Band gaps, computed for crystals that contain boron

Below you'll find the band gaps of 6 crystals that contain boron. Everything was calculated in ABINIT 10.8.3 at the PBE level. The structures themselves were relaxed beforehand with PBEsol. Just to be clear, the mean atomic mass comes from the formula, not from the calculations.

| crystal | structure | mean atomic mass (u) | band gap (eV) |
|---|---|---|---|
| AlBSbN | Pmm2 | 43 | 0.00 |
| AlBAsN | R3m | 32 | 0.29 |
| AlBAs2 | R3m | 47 | 0.44 |
| AlBP2 | R3m | 25 | 0.45 |
| AlGaB2N4 | R3m | 22 | 2.77 |
| AlBN2 | R3m | 16 | 3.17 |

AlBN2 has the largest band gap here, 3.17 eV. At the other end is AlBSbN, with 0.00 eV. Crystals with a higher mean atomic mass mostly have a smaller band gap.

AlBAs2 and AlBSbN don't follow the trend. The mean atomic mass of AlBAs2 is 47 u, that of AlBSbN 43 u, yet AlBAs2 has the larger band gap: 0.44 eV against 0.00 eV. Here's a series where only one element changes down the group: AlBN2 3.17 eV, AlBP2 0.45 eV, AlBAs2 0.44 eV. Band gap goes down at each step.